Results for crystals of space group P2_1/m that contain oxygen: band gaps

The band gaps given here for 15 crystals of space group P2_1/m that contain oxygen were obtained by calculation, with PBE as the method and VASP 6.6.1 as the code. The mean atomic mass is not a calculated result. It follows directly from the chemical formula.

| crystal | mean atomic mass (u) | band gap (eV) |
|---|---|---|
| LaLuO3 | 72 | 4.00 |
| NaBiO2 | 66 | 1.45 |
| Ni2TeO | 65 | 0.00 |
| PbSO3 | 57 | 3.20 |
| ZrHfO4 | 56 | 4.23 |
| LaYO3 | 55 | 4.00 |
| LaAsO3 | 52 | 2.66 |
| LaBO3 | 40 | 4.09 |
| Ca2FeSbO6 | 35 | 0.00 |
| CsAsH2O4 | 34 | 3.79 |
| MgGeO2 | 32 | 2.31 |
| BeGa2O4 | 30 | 2.61 |
| BeAlGaO4 | 24 | 3.35 |
| BeAl2O4 | 18 | 4.35 |
| NaHO | 13 | 2.85 |

Within this set of crystals, the mean atomic mass does not depend on the band gap in any evident manner.